**Table of elastic constant C33, elastic constant C13 and elastic constant C11 for crystals that contain magnesium**

This table gives calculated values of the elastic constant C33, elastic constant C13 and elastic constant C11 for 16 crystals that contain magnesium. The calculations were carried out with PBE in VASP 6.6.1.

| crystal | C33 (GPa) | C13 (GPa) | C11 (GPa) |
|---|---|---|---|
| Na4MgTe2Br2 (I4/mmm) | 28 | 13 | 51 |
| MgHgTe2 (P6_3mc) | 55 | 22 | 53 |
| MgCd2Te3 (P6_3mc) | 60 | 23 | 53 |
| MgZn3Te2S2 (P3m1) | 93 | 29 | 83 |
| MgCdSe2 (R3m) | 74 | 30 | 71 |
| MgCd (WC type) | 82 | 31 | 55 |
| MgCd2SeS2 (P3m1) | 85 | 34 | 79 |
| MgCd3SeS3 (P3m1) | 82 | 36 | 76 |
| Mg4ZnSe5 (I4/m) | 114 | 37 | 114 |
| Mg2PbSe3 (P-3m1) | 101 | 37 | 92 |
| Mg2ZnCdS4 (P3m1) | 97 | 39 | 86 |
| MgPbSeS (R3m) | 96 | 40 | 91 |
| MgAgP (P-62m) | 130 | 46 | 129 |
| Li2MgPbP2O8 (P-3) | 144 | 54 | 164 |
| MgSiN2 (P3m1) | 313 | 64 | 285 |
| MgZrO3 (R-3) | 216 | 74 | 274 |

As a rule, though not without exceptions, the crystals whose elastic constant C11 is higher are also those whose elastic constant C13 is higher. A case that does not fit is that of MgZn3Te2S2 and MgCd. The elastic constant C11 is 83 GPa for MgZn3Te2S2 and 55 GPa for MgCd, and the elastic constant C13 is 29 GPa and 31 GPa, so the crystal with the higher elastic constant C11 here has the lower elastic constant C13.